The table below gives the basal-plane product of resistivity and mean free path, volume per atom, density and Drude plasma energy of 8 crystals of two elements, as calculated with PBEsol in ABINIT.

\begin{tabular}{lrrrrr}
\hline
crystal & structure & basal-plane product of resistivity and mean free path (×10⁻¹⁶ Ω m²) & volume per atom (Å³) & density (g/cm³) & Drude plasma energy (eV) \\
\hline
WN & WC type & 5.394 & 10.068 & 16.316 & 8.520 \\
NbB2 & P6/mmm & 6.084 & 9.115 & 6.955 & 8.498 \\
LiAg & WC type & 8.538 & 15.771 & 6.044 & 7.543 \\
AuPt & P4/mmm & 6.817 & 16.046 & 20.286 & 6.892 \\
AgPt & P4/mmm & 6.723 & 15.778 & 15.942 & 6.861 \\
LiPt & WC type & 7.253 & 13.471 & 12.451 & 6.855 \\
TiH2 & I4/mmm & 15.648 & 6.958 & 3.968 & 3.183 \\
VN & WC type & 46.106 & 8.341 & 6.465 & 1.737 \\
\hline
\end{tabular}

The basal-plane product of resistivity and mean free path ranges from 5.394 ×10⁻¹⁶ Ω m² for WN to 46.106 ×10⁻¹⁶ Ω m² for VN. Where the Drude plasma energy is higher, the basal-plane product of resistivity and mean free path is mostly smaller. This does not hold for LiAg and AgPt. The Drude plasma energy of LiAg is higher (7.543 eV against 6.861 eV), but its basal-plane product of resistivity and mean free path is larger, at 8.538 ×10⁻¹⁶ Ω m² against 6.723 ×10⁻¹⁶ Ω m².